**Table of elastic constant C44 and Debye temperature: crystals that contain cadmium**

Values: elastic constant C44 and Debye temperature of 19 crystals that contain cadmium, obtained from PET-MAD-S 1.6 calculations run in UPET.

```
crystal	C44 (GPa)	elastic Debye temperature (K)
Cd3HgTe2S2 (P3m1)	7.6	148.9
Cd8Te4Se3S (P3m1)	10.3	161.0
CdTe (wurtzite)	11.0	156.4
CdHgS2 (P3m1)	11.0	170.8
MgCd7Se2S6 (P3m1)	13.3	207.0
MgCdHgSe3 (P3m1)	13.9	181.9
Zn3Cd3Te5Se (P3m1)	14.5	188.1
Zn5Cd2Te7 (R3m)	16.7	201.2
Zn2Cd2HgS5 (R3m)	16.8	231.2
Mg3CdTe4 (P-43m)	17.1	170.2
K2ZnCdP2 (P-6m2)	17.5	307.9
ZnCdSe2 (R3m)	17.7	217.8
Na2CdSi (F-43m)	19.7	263.2
ZnCdPF (P-6m2)	23.1	300.7
ZnCdSe2 (P-4m2)	29.2	224.4
Cd4PbS5 (I4/mmm)	30.0	272.8
CaCd (CsCl type)	30.7	229.2
MgZn2CdS4 (P-42m)	34.7	306.9
CdPt3 (Cu3Au type)	68.6	225.0
```

The elastic constant C44 is highest for CdPt3, at 68.6 GPa, and lowest for Cd3HgTe2S2, at 7.6 GPa. In most pairs of crystals, the one with the higher elastic constant C44 also has the higher Debye temperature. Compare CdPt3 and K2ZnCdP2: the elastic constant C44 is 68.6 GPa against 17.5 GPa, so higher for CdPt3, but the Debye temperature of CdPt3, 225.0 K, is lower than the 307.9 K of K2ZnCdP2. The 6 crystals that contain tellurium average 12.9 GPa in elastic constant C44, the others 25.1 GPa.